## Results for crystals of three elements: minimum direct gap, mean nearest-neighbour distance and formation energy

For 12 crystals of three elements, the table gives the minimum direct gap, mean nearest-neighbour distance and formation energy calculated with r2SCAN in VASP 6.6.1.

```
crystal            minimum direct gap (eV)  mean nearest-neighbour distance (Å)  formation energy (eV/atom)
SnPb2Se3 (I4/mmm)                    0.178                               3.0339                     -0.5868
CdPbSe2 (I4/mcm)                     0.331                               2.8443                     -0.5728
B3AsN2 (Imm2)                        0.366                               1.6617                     -0.3092
SnPb3Te4 (C2/m)                      0.784                               3.2228                     -0.4477
LaSiO (R-3m)                         0.875                               2.4072                     -2.3375
VCu3Se4 (P-43m)                      1.346                               2.3663                     -0.5806
MgGeP2 (I-42d)                       1.736                               2.3823                     -0.4001
MgZn2S3 (R3m)                        2.976                               2.3507                     -1.1927
MoPb2O5 (C2/m)                       3.300                               1.9754                     -1.8373
BaZrO3 (I4/mcm)                      3.729                               2.2673                     -3.6525
GaSnF5 (Immm)                        4.406                               1.9521                     -2.6253
K3LaBr6 (Fm-3m)                      4.476                               3.1922                     -2.1207
```

With 4.476 eV, K3LaBr6 has the largest minimum direct gap listed, while SnPb2Se3 has the smallest at 0.178 eV. Where the minimum direct gap is larger, the formation energy tends to be lower. MgGeP2 and SnPb2Se3 go against this tendency. The minimum direct gap of MgGeP2 is larger (1.736 eV against 0.178 eV), but its formation energy is higher (-0.4001 eV/atom against -0.5868 eV/atom). Minimum direct gap averages 0.618 eV among the 3 crystals that contain selenium and 2.516 eV among the others.